# Tabulated defect formation energy and maximum shift of a host atom for point defects in crystals that contain oxygen

The table below lists the defect formation energy and maximum shift of a host atom of 18 point defects in crystals that contain oxygen. All values were calculated with PBE using VASP.

| crystal | crystal structure | defect | defect formation energy (eV) | max. shift of a host atom (Å) |
|---|---|---|---|---|
| Ga2CO | P3m1 | C vacancy, cell of 35 atoms | −0.63 | 0.436 |
| WSiGe2O8 | Immm | W-on-Ge antisite, cell of 24 atoms | −0.03 | 0.097 |
| ZrHf3O8 | Amm2 | Zr-on-Hf antisite (site 2 of 2), cell of 24 atoms | 0.28 | 0.017 |
| Ag2PdO2 | Immm | Pd vacancy, cell of 34 atoms | 1.18 | 0.342 |
| Y2O3 | R-3c | H interstitial, cell of 31 atoms | 2.36 | 0.093 |
| ZrO2 | fluorite | H interstitial, cell of 25 atoms | 2.85 | 0.030 |
| RbNbO3 | P4mm | Rb interstitial, cell of 31 atoms | 3.02 | 1.526 |
| LiCuO | C2/m | O vacancy (next to 3 Cu and 1 Li), cell of 23 atoms | 3.18 | 0.392 |
| MgZn2CdO4 | P3m1 | O vacancy (site 3 of 8), cell of 47 atoms | 3.83 | 0.324 |
| K2TaNbO6 | Fm-3m | K vacancy, cell of 29 atoms | 4.14 | 0.047 |
| BaTiO3 | P6_3/mmc | O vacancy (site 2 of 2), cell of 29 atoms | 4.69 | 0.166 |
| BaSrTi2O6 | R3m | O vacancy (6-fold site), cell of 29 atoms | 5.19 | 0.304 |
| Mg2ZnO3 | Immm | O vacancy (site 2 of 2), cell of 29 atoms | 5.47 | 0.270 |
| Mg2CdO3 | I-4m2 | O vacancy (next to 4 Mg), cell of 29 atoms | 5.74 | 0.114 |
| LiMg6GaO8 | P4/mmm | O vacancy (next to 6 Mg), cell of 31 atoms | 6.73 | 0.018 |
| LaAgO2 | R-3m | Ag-on-La antisite, cell of 28 atoms | 9.59 | 0.572 |
| MgCO3 | R-3c | C vacancy, cell of 39 atoms | 9.97 | 0.047 |
| ReWO6 | P4/mmm | Re vacancy, cell of 31 atoms | 12.46 | 0.224 |

For these crystals, knowledge of the maximum shift of a host atom gives no clear indication of the defect formation energy.

Energies are given for neutral defects. The pure elements serve as the reservoirs with which atoms are exchanged.